Below, 8 crystals of space group Immm with their degree of spin polarisation near the Fermi level, net spin moment per atom, minimum optical phonon frequency and maximum zone-centre phonon frequency without LO shift, each value calculated at the PBEsol level in the unnamed plane-wave code.

| crystal | degree of spin polarisation (%) | net moment per atom (μB) | min. optical phonon at Γ (cm⁻¹) | max. phonon at Γ, no LO shift (cm⁻¹) |
|---|---|---|---|---|
| InCoAu2Sn2 | 41.85 | 0.16 | 46 | 200 |
| MnCu2 | 26.39 | 1.22 | 185 | 253 |
| VAu2 | 70.08 | 0.55 | 117 | 203 |
| VCo2 | 36.42 | 0.43 | 162 | 273 |
| Li2CuO2 | 3.63 | 0.20 | 237 | 615 |
| Mn2ZnS3 | 18.24 | 1.42 | 85 | 272 |
| Sr3Fe2O5 | 69.66 | 0.50 | 94 | 582 |
| Sr2MnO3 | 21.94 | 0.53 | 126 | 538 |

In this set, net spin moment per atom does not follow maximum zone-centre phonon frequency without LO shift in any clear way.